## Results for crystals of space group I-4 that contain sulfur: effective hole mass and band gap

I computed the effective hole mass and band gap for 6 crystals of space group I-4 that contain sulfur with HLE17, using VASP 6.6.1, and collect the results in the following table. I took the crystal structures from earlier relaxations with r2SCAN. The column of mean atomic mass needs no calculation, since the formula determines it.

```
crystal,mean atomic mass (u),hole mass (mₑ),band gap (eV)
GaInAu2S4,88.34,0.325,0.546
In2CuAuS4,77.30,0.418,0.586
Ga2CuAuS4,66.03,0.640,1.247
Li2GaInS4,40.83,0.951,3.348
Na2GaInS4,44.85,0.970,3.050
K2GaInS4,48.87,1.159,2.885
```

Among these crystals, the effective hole mass of K2GaInS4 is largest, at 1.159 mₑ, while that of GaInAu2S4 is smallest, at 0.325 mₑ. In most cases, the crystal with the larger band gap also has the larger effective hole mass. Not every pair follows this. For Li2GaInS4 the band gap is 3.348 eV and for K2GaInS4 it is 2.885 eV, so Li2GaInS4 has the larger band gap, yet the effective hole mass of Li2GaInS4, 0.951 mₑ, is smaller than that of K2GaInS4, 1.159 mₑ.